Listed below are the densities of 9 crystals of two elements, as calculated with PBEsol+SOC using the unnamed code. Mean atomic masses were obtained from the chemical formulas rather than from the calculations.

| crystal | mean atomic mass (u) | density (g/cm³) |
|---|---|---|
| CaF2 (fluorite) | 26.02 | 3.26 |
| InP (zinc blende) | 72.90 | 4.77 |
| K2Ir (antifluorite) | 90.14 | 4.12 |
| LiBr (rock salt) | 43.42 | 3.64 |
| BeSe (zinc blende) | 43.99 | 4.33 |
| YTe (rock salt) | 108.25 | 6.40 |
| SrCl2 (fluorite) | 52.84 | 3.19 |
| TlBr (rock salt) | 142.14 | 6.77 |
| GeSe (rock salt) | 75.80 | 5.87 |

- The highest density in the table is found for TlBr, at 6.77 g/cm³, and the lowest for SrCl2, at 3.19 g/cm³.
- Where the mean atomic mass is higher, the density is mostly higher too.
- Counter to this tendency, the density of K2Ir (4.12 g/cm³) is lower than that of InP (4.77 g/cm³), even though the mean atomic mass of K2Ir is higher (90.14 u vs 72.90 u).
- Although the atoms of K2Ir are heavier, K2Ir is the less dense of the two, because they take up more room (36.3 Å³ per atom against 25.4 Å³ for InP).
- A mean density of 5.67 g/cm³ is obtained for the 4 crystals that have the rock-salt structure, compared with 3.93 g/cm³ for the rest.